We look at 6 crystals of space group P4mm that contain chlorine in this table. The columns hold the lattice parameter a and band gap. Every value was calculated with SIESTA using vdW-DF-cx.

```
crystal   a (Å)  band gap (eV)
CsInBrCl  4.001           2.68
KInBrCl   3.849           2.60
NaInBrCl  3.686           2.15
Mn2SbCl   3.967           0.00
Mn2PCl    3.895           0.00
Mn2BiCl   3.899           0.00
```

Split the table in two. The 3 crystals that contain indium have a mean band gap of 2.48 eV. The others have a mean of 0.00 eV. Look at the band gap and lattice parameter a columns side by side. No clear trend appears in this set.